Calculations with r2SCAN, carried out in VASP, yielded the formation energy, band gap and mean nearest-neighbour distance of the 9 crystals that contain gallium shown in the table.

| crystal | formation energy (eV/atom) | band gap (eV) | mean nearest-neighbour distance (Å) |
|---|---|---|---|
| GaIn5P6 (P3m1) | -0.37 | 0.83 | 2.504 |
| GaIn2SbP2 (P3m1) | -0.33 | 0.41 | 2.506 |
| Al3Ga3In2As8 (C2) | -0.48 | 0.93 | 2.475 |
| YGaCu2O4 (Imm2) | -2.00 | 1.51 | 1.899 |
| Na3Ga2In3N6 (P-6) | 0.06 | 0.00 | 2.029 |
| Ga4As2PN (R3m) | -0.29 | 0.00 | 2.242 |
| GaCdB4 (Pmmm) | 0.49 | 0.00 | 2.048 |
| GaNiIrBi (Pmn2_1) | -0.09 | 0.00 | 2.525 |
| MgGaInO4 (R3m) | -2.29 | 2.73 | 1.986 |

The highest formation energy in the table is found for GaCdB4 (0.49 eV/atom), the lowest for MgGaInO4 (-2.29 eV/atom). In most cases, the formation energy is lower where the band gap is larger.

Calculations of this kind do not show whether all of these crystals can be made, and some of them exist only on paper.